## Gap between filled and empty levels, change in volume per atom and distance to the site's neighbours for a set of lead-doped crystals that contain tin

Using r2SCAN in the unnamed code, I worked out the gap between filled and empty levels, change in volume per atom and distance to the site's neighbours for 18 lead-doped crystals that contain tin, and these calculated values make up the table below.

<table>
<tr><th>crystal</th><th>crystal structure</th><th>defect</th><th>gap between filled and empty levels (eV)</th><th>change in volume (%)</th><th>mean distance to neighbours (Å)</th></tr>
<tr><td>CdAg2SnSeS3</td><td>Cm</td><td>Pb-doped, cell of 32 atoms</td><td>0.00</td><td>2.31</td><td>2.8580</td></tr>
<tr><td>Cu2ZnSnS4</td><td>I-42m</td><td>Pb-doped, cell of 40 atoms</td><td>0.00</td><td>4.27</td><td>2.7815</td></tr>
<tr><td>GeSn</td><td>wurtzite</td><td>Pb-doped, cell of 36 atoms</td><td>0.00</td><td>0.55</td><td>2.7187</td></tr>
<tr><td>Zn2Sn2Sb3As</td><td>C2</td><td>Pb-doped, cell of 32 atoms</td><td>0.00</td><td>0.71</td><td>2.8578</td></tr>
<tr><td>Cd2Sn2Sb3P</td><td>C2</td><td>Pb-doped, cell of 32 atoms</td><td>0.00</td><td>0.73</td><td>2.8433</td></tr>
<tr><td>Cu2ZnSnSe4</td><td>I-42m</td><td>Pb-doped, cell of 40 atoms</td><td>0.00</td><td>0.72</td><td>2.7122</td></tr>
<tr><td>SnSe</td><td>rock salt</td><td>Pb-doped, cell of 32 atoms</td><td>0.00</td><td>0.51</td><td>3.0456</td></tr>
<tr><td>ZnSnAs2</td><td>I-42d</td><td>Pb-doped, cell of 32 atoms</td><td>0.17</td><td>0.66</td><td>2.7018</td></tr>
<tr><td>ZnAg2SnS4</td><td>I-42m</td><td>Pb-doped, cell of 32 atoms</td><td>0.18</td><td>0.78</td><td>2.5354</td></tr>
<tr><td>Zn2GeSnAs4</td><td>I-4</td><td>Pb-doped, cell of 40 atoms</td><td>0.37</td><td>0.52</td><td>2.6903</td></tr>
<tr><td>SrSnS3</td><td>Pnma</td><td>Pb-doped, cell of 40 atoms</td><td>0.56</td><td>0.57</td><td>2.6821</td></tr>
<tr><td>BaAu2SnS4</td><td>C222_1</td><td>Pb-doped, cell of 32 atoms</td><td>0.62</td><td>0.37</td><td>2.5689</td></tr>
<tr><td>GeSn4Te5</td><td>I4</td><td>Pb-doped, cell of 40 atoms</td><td>0.64</td><td>1.17</td><td>3.1928</td></tr>
<tr><td>ZnSnP2</td><td>I-42d</td><td>Pb-doped, cell of 40 atoms</td><td>1.06</td><td>0.54</td><td>2.6029</td></tr>
<tr><td>ZrPtSn</td><td>half-Heusler</td><td>Pb-doped, cell of 48 atoms</td><td>1.11</td><td>0.25</td><td>2.8140</td></tr>
<tr><td>Ca2SnO4</td><td>Pbam</td><td>Pb-doped, cell of 28 atoms</td><td>2.84</td><td>1.48</td><td>2.1993</td></tr>
<tr><td>Sr4SnO6</td><td>R-3c</td><td>Pb-doped, cell of 44 atoms</td><td>3.13</td><td>0.96</td><td>2.1988</td></tr>
<tr><td>ZnSnF6</td><td>R-3</td><td>Pb-doped, cell of 32 atoms</td><td>3.44</td><td>1.04</td><td>2.0743</td></tr>
</table>

On the whole, crystals with a larger gap between filled and empty levels have a smaller distance to the site's neighbours, although the pattern is not perfect. Pb-doped GeSn4Te5 goes against this. Its gap between filled and empty levels is larger than that of Pb-doped Cu2ZnSnSe4 (0.64 eV against 0.00 eV), yet its distance to the site's neighbours is larger (3.1928 Å against 2.7122 Å).